Runs with MACE-MPA-0 in MACE give the elastic constant C12 and shear modulus of 13 crystals of space group P4/mmm shown below. The atomic mass column needs no calculation. Each value derives from the formula.

\begin{tabular}{lrrr}
\hline
crystal & mean atomic mass (u) & C12 (GPa) & shear modulus (GPa) \\
\hline
Cs2GaAuI6 & 129.39 & 12.64 & 7.92 \\
FeAg & 81.86 & 60.56 & 49.51 \\
FeNi6Pt & 75.39 & 176.55 & 93.75 \\
BaSnSeO2 & 73.40 & 76.92 & 42.56 \\
KHf2BiO6 & 70.11 & 88.77 & 64.72 \\
Ba2MoPbO6 & 67.38 & 63.21 & 53.35 \\
ScRuBi2O6 & 66.00 & 125.91 & 55.23 \\
Ba2YTaO6 & 64.05 & 75.98 & 70.15 \\
Sc2BiIO4 & 61.22 & 75.19 & 28.46 \\
Sr3Ta2SnO9 & 59.16 & 65.39 & 72.77 \\
FeCoNi6 & 58.37 & 166.92 & 105.66 \\
FeNi & 57.27 & 80.23 & 86.87 \\
CsNaNb2O6 & 43.77 & 114.17 & 94.34 \\
\hline
\end{tabular}

As a rule, where the shear modulus is higher, the elastic constant C12 is higher too. Compare Sr3Ta2SnO9 with BaSnSeO2: the shear modulus of Sr3Ta2SnO9 is higher at 72.77 GPa (against 42.56 GPa), but its elastic constant C12 of 65.39 GPa is lower than the 76.92 GPa of BaSnSeO2. Crystals that contain nickel (3 in the table) average 141.23 GPa in elastic constant C12, against 75.87 GPa for the others.